The electron affinity, ionisation energy and band gap given here for 8 films with (110) faces are calculated values, obtained with PBE+D4 in CP2K 2026.2. The structures used had been relaxed beforehand with PBEsol.

| crystal | crystal structure | film | electron affinity (eV) | ionisation energy (eV) | band gap (eV) |
|---|---|---|---|---|---|
| GaB2As3(110) | Cmc2_1 | 10.7 Å | 3.82 | 4.691 | 0.9 |
| InAs(110) | zinc blende | 6.5 Å | 4.47 | 4.873 | 0.4 |
| ZnCdTe2(110) | I-42d | 8.9 Å | 3.18 | 4.894 | 1.7 |
| AlCuTe2(110) | I-42d | 8.5 Å | 4.12 | 4.981 | 0.9 |
| AlSb(110) | zinc blende | 4.4 Å | 3.83 | 5.259 | 1.4 |
| InP(110) | zinc blende | 14.5 Å | 4.21 | 5.290 | 1.1 |
| GaP(110) | zinc blende | 5.8 Å | 5.02 | 5.382 | 0.4 |
| NaCl(110) | rock salt | 21.8 Å | 1.90 | 6.265 | 4.4 |

The largest electron affinity in the table is found for GaP(110) (5.02 eV), the smallest for NaCl(110) (1.90 eV). As a rule, crystals whose band gap is larger have a smaller electron affinity. An exception is formed by InP(110) and GaB2As3(110): InP(110) has the larger band gap (1.1 eV against 0.9 eV), yet its electron affinity is larger (4.21 eV against 3.82 eV).